Here 9 crystals of space group P-1 that contain oxygen are compared by their lattice parameter b, effective hole mass and mean nearest-neighbour distance, each value calculated with PBE as implemented in CP2K 2026.2.

```
crystal,b (Å),hole mass (mₑ),mean nearest-neighbour distance (Å)
Zr2HfSnO8,5.87,1.9,2.098
ZrHfSn2O8,5.85,1.8,2.093
LuGaAg2O4,6.58,1.4,2.086
ZrHfTi2O8,5.66,2.7,1.987
VBi2SbO8,5.47,3.0,1.981
HfSiGeSnO8,5.52,1.7,1.886
Si2GeSnO8,5.26,1.5,1.821
LaYH2O4,6.23,2.3,1.638
Ba3Sn2B6O16,7.87,6.9,1.631
```

Within this table, lattice parameter b and effective hole mass show no clear relation. At the top of the range stands Ba3Sn2B6O16, with a lattice parameter b of 7.87 Å. At the bottom stands Si2GeSnO8, with 5.26 Å.